## Calculated density and volume per atom for crystals of space group I4/mmm that contain oxygen

The table lists 7 crystals of space group I4/mmm that contain oxygen with their density and volume per atom, calculated with PBE in VASP. The formula alone fixes the mean atomic mass, so this column is not a calculated result.

| crystal | mean atomic mass (u) | density (g/cm³) | volume per atom (Å³) |
|---|---|---|---|
| Ca5O | 36 | 1.5 | 39.5 |
| CdS2O2 | 42 | 3.9 | 17.9 |
| HfO3 | 57 | 10.4 | 9.0 |
| YZr2O2 | 61 | 4.9 | 20.5 |
| Zn3In4O | 84 | 3.8 | 37.0 |
| Zr2Pb2O3 | 92 | 9.0 | 17.1 |
| Sb3O | 95 | 7.1 | 22.3 |

Comparing any two crystals, the one with the larger volume per atom usually has the lower density. For Sb3O and CdS2O2, the volume per atom is 22.3 Å³ and 17.9 Å³, and the density is 7.1 g/cm³ and 3.9 g/cm³. Here the crystal with the larger volume per atom has the higher density, against the tendency. Density is the ratio of mean atomic mass to volume per atom. For Sb3O the volume per atom is larger than for CdS2O2, but the mass is larger by more: 95 u against 42 u. Hence Sb3O is the denser crystal. The largest volume per atom belongs to Ca5O, at 39.5 Å³. The smallest belongs to HfO3, at 9.0 Å³. Volumes from PBE tend to be a little larger than measured ones, which makes the densities slightly too low.